This table contains 14 crystals of four elements with their formation energy and mean nearest-neighbour distance, calculated with PBEsol in GPAW. Mean atomic mass is derived from the formula, not from the calculations.

```
crystal              formation energy (eV/atom)  mean atomic mass (u)  mean nearest-neighbour distance (Å)
CaZnCdSb2 (P3m1)                         -0.423                    92                               2.8497
CuGe4Te3Se2 (Cm)                         -0.118                    89                               2.7289
Li4ZnGa3Ag8 (Pm-3m)                      -0.236                    73                               2.6940
Rb2CuBr2Cl2 (Cmce)                       -1.353                    66                               2.6379
Ge4P2IBr (Cm)                            -0.086                    70                               2.6314
In4SbAs2P (Pmm2)                         -0.161                    95                               2.6115
HfWSiGe (P2_1/m)                         -0.294                   116                               2.5768
AlNiCuAg (F-43m)                         -0.150                    64                               2.5706
TaNbV2Si4 (Pmmm)                         -0.343                    61                               2.5381
CoPtRuSi6 (I4mm)                         -0.466                    58                               2.3683
Mg2ZnSnO4 (P4/mmm)                       -1.713                    37                               2.2597
BaSrHf2O6 (P4/mmm)                       -3.389                    68                               2.2338
Ba2NbSnO6 (I4/m)                         -2.568                    58                               2.1704
Ba2ZrTiO6 (P4mm)                         -3.284                    51                               2.1376
```

Of all entries, CaZnCdSb2 has the largest mean nearest-neighbour distance, at 2.8497 Å, and Ba2ZrTiO6 the smallest, at 2.1376 Å. A higher mean atomic mass mostly goes with a larger mean nearest-neighbour distance. HfWSiGe and Li4ZnGa3Ag8 do not follow this tendency. The mean atomic mass of HfWSiGe is higher (116 u vs. 73 u), yet its mean nearest-neighbour distance is smaller than that of Li4ZnGa3Ag8 (2.5768 Å vs. 2.6940 Å).